## Calculated product of resistivity and mean free path, electron–phonon coupling constant, phonon-limited resistivity at 300 K and density for crystals that contain barium

The product of resistivity and mean free path, electron–phonon coupling constant, phonon-limited resistivity at 300 K and density given here for 6 crystals that contain barium were obtained by calculation, using r2SCAN as implemented in the unnamed code.

| crystal | structure | resistivity × mean free path (×10⁻¹⁶ Ω m²) | electron–phonon coupling λ | resistivity from phonons at 300 K (μΩ cm) | density (g/cm³) |
|---|---|---|---|---|---|
| BaNbO3 | cubic perovskite | 15.255 | 0.217 | 10.39 | 6.704 |
| BaRu2As2 | I4/mmm | 26.970 | 0.225 | 29.09 | 7.562 |
| BaAu2 | P6/mmm | 24.283 | 0.286 | 18.60 | 10.354 |
| BaSi2 | CdI2 type | 27.475 | 0.362 | 32.67 | 4.191 |
| BaMgIn3 | I-4m2 | 24.048 | 0.397 | 28.98 | 5.694 |
| Ba3MgO | Pm-3m | 21.263 | 0.565 | 62.88 | 4.291 |

BaAu2 has the highest density in this set, 10.354 g/cm³, while BaSi2 has the lowest, 4.191 g/cm³. As a general tendency, the phonon-limited resistivity at 300 K is lower where the density is higher. BaRu2As2 and BaNbO3 go against this tendency. The density of BaRu2As2 (7.562 g/cm³) is higher than that of BaNbO3 (6.704 g/cm³), yet its phonon-limited resistivity at 300 K (29.09 μΩ cm) is higher than the phonon-limited resistivity at 300 K of BaNbO3 (10.39 μΩ cm).